### Density and volume per atom for crystals of space group P6_3/mmc

We calculated the density and volume per atom of 11 crystals of space group P6_3/mmc. The method was PBE+rVV10L, and the program was VASP. The results are in the table. No calculation was needed for the mean atomic mass. The formula fixed it.

\begin{tabular}{lrrr}
\hline
crystal & density (g/cm³) & mean atomic mass (u) & volume per atom (Å³) \\
\hline
BaAgBi & 7.588 & 151.39 & 33.13 \\
Y2In & 5.768 & 97.54 & 28.08 \\
BaAgAs & 6.407 & 106.71 & 27.66 \\
WTe2 & 9.518 & 146.35 & 25.53 \\
Ge & 5.047 & 72.63 & 23.89 \\
SnS2 & 4.381 & 60.94 & 23.10 \\
TaS2 & 6.816 & 81.69 & 19.90 \\
WS2 & 7.479 & 82.65 & 18.35 \\
MoS2 & 4.874 & 53.36 & 18.18 \\
Cu3Sn & 8.915 & 77.34 & 14.40 \\
MoN & 9.095 & 54.98 & 10.04 \\
\hline
\end{tabular}

BaAgBi had the largest volume per atom in the table, 33.13 Å³. MoN had the smallest, 10.04 Å³. Mean atomic mass and volume per atom tended to rise together. A higher mean atomic mass usually came with a larger volume per atom. Compare WS2 with Ge. The mean atomic mass of WS2 was 82.65 u, that of Ge was 72.63 u. The volume per atom came to 18.35 Å³ and 23.89 Å³. So the volume per atom of WS2 was smaller, against the tendency. The same happened with WTe2 and Y2In. WTe2 had a higher mean atomic mass (146.35 u for WTe2, 97.54 u for Y2In). But its volume per atom was smaller, at 25.53 Å³ compared with 28.08 Å³.